Maximum atomic spin moment and maximum gap near the Fermi level of point defects in crystals that contain barium: calculated values

The following table covers 9 point defects in crystals that contain barium. The maximum atomic spin moment and maximum gap near the Fermi level given there were calculated in VASP 6.6.1 with SCAN. For the structures themselves, I relied on an earlier relaxation with PBEsol.

\begin{tabular}{lrrrr}
\hline
crystal & crystal structure & defect & max. spin moment of an atom (μB) & max. gap near the Fermi level (eV) \\
\hline
Ba2TiSnO6 & Fm-3m & Ba vacancy, cell of 29 atoms & 0.1 & 3.137 \\
Ba2HfTiO6 & Fm-3m & Ba vacancy, cell of 29 atoms & 0.1 & 2.729 \\
Ba5SrO6 & C2/m & Rb-doped, cell of 24 atoms & 0.1 & 2.681 \\
BaTiB2O6 & R-3 & Sb-doped, cell of 40 atoms & 0.3 & 2.251 \\
Ba2ZrHfO6 & P4/mmm & 16.7\% N & 0.6 & 2.197 \\
BaSnO3 & cubic perovskite & 25\% V & 1.0 & 2.118 \\
BaSrMgTeO6 & F-43m & Te vacancy, cell of 39 atoms & 0.7 & 1.708 \\
BaSrTi2O6 & Pm & 25\% V & 0.8 & 1.157 \\
Ba2ZrSnO6 & P4/mmm & P-doped, cell of 40 atoms & 0.3 & 0.531 \\
\hline
\end{tabular}

The maximum atomic spin moment and the maximum gap near the Fermi level tend to move in opposite directions: crystals with a larger maximum atomic spin moment mostly show a smaller maximum gap near the Fermi level. An exception can be seen in BaSnO3 with 25% V, whose maximum atomic spin moment (1.0 μB) is larger than that of P-doped Ba2ZrSnO6 (0.3 μB), while its maximum gap near the Fermi level (2.118 eV) is larger than that of P-doped Ba2ZrSnO6 (0.531 eV). The maximum gap near the Fermi level is largest for the Ba vacancy in Ba2TiSnO6 and smallest for P-doped Ba2ZrSnO6, at 3.137 eV and 0.531 eV.